For 16 crystals of four elements, the elastic constant C33, mean nearest-neighbour distance and transverse speed of sound were calculated with MACE-MPA-0 using MACE 0.3.16. The results are collected in the following table.

| crystal | structure | C33 (GPa) | mean nearest-neighbour distance (Å) | transverse speed of sound (km/s) |
|---|---|---|---|---|
| Zr2Ti2MoC5 | R3m | 464.63 | 2.2262 | 5.105 |
| SrCaHf2O6 | P4/mmm | 341.84 | 2.2307 | 3.596 |
| Sr2HfSnO6 | P4/m | 304.46 | 2.1911 | 3.622 |
| Ba2SrZr3O9 | P4/mmm | 293.12 | 2.2858 | 3.881 |
| Na2TaAsO6 | R-3 | 277.75 | 1.9851 | 3.044 |
| TiWSiC | R3m | 263.57 | 2.2346 | 2.954 |
| SrSn2PbO6 | P4/mmm | 262.87 | 2.2215 | 3.300 |
| Mg4Si3SnN8 | P3m1 | 236.89 | 1.8458 | 3.633 |
| Zr3Sn2Pb5O15 | R3m | 168.19 | 2.1374 | 2.208 |
| Zr3Al3Cu2Rh | P-62m | 158.15 | 2.6270 | 2.906 |
| YScBi2O6 | R3 | 140.23 | 2.2078 | 2.501 |
| Zn2Cd2HgS5 | R3m | 103.65 | 2.4557 | 1.943 |
| AlGa4As4P | I-4m2 | 100.50 | 2.4545 | 2.836 |
| Sc2AlGaSe6 | R3 | 75.92 | 2.5812 | 2.395 |
| ZnAlGaSe4 | I-4 | 63.14 | 2.4437 | 2.311 |
| K2Ca2BiAs | P4mm | 37.17 | 3.1932 | 1.908 |

Crystals with a higher elastic constant C33 tend to have a higher transverse speed of sound as well, although the relation is not strict. Against this tendency, Zr3Sn2Pb5O15 has a higher elastic constant C33 than AlGa4As4P (168.19 GPa and 100.50 GPa) but a lower transverse speed of sound (2.208 km/s and 2.836 km/s). Separating out the 3 crystals that contain gallium gives a mean elastic constant C33 of 79.85 GPa for this subset and 234.81 GPa for the others. Among the entries, Zr2Ti2MoC5 has the highest elastic constant C33, at 464.63 GPa, and K2Ca2BiAs has the lowest elastic constant C33, at 37.17 GPa.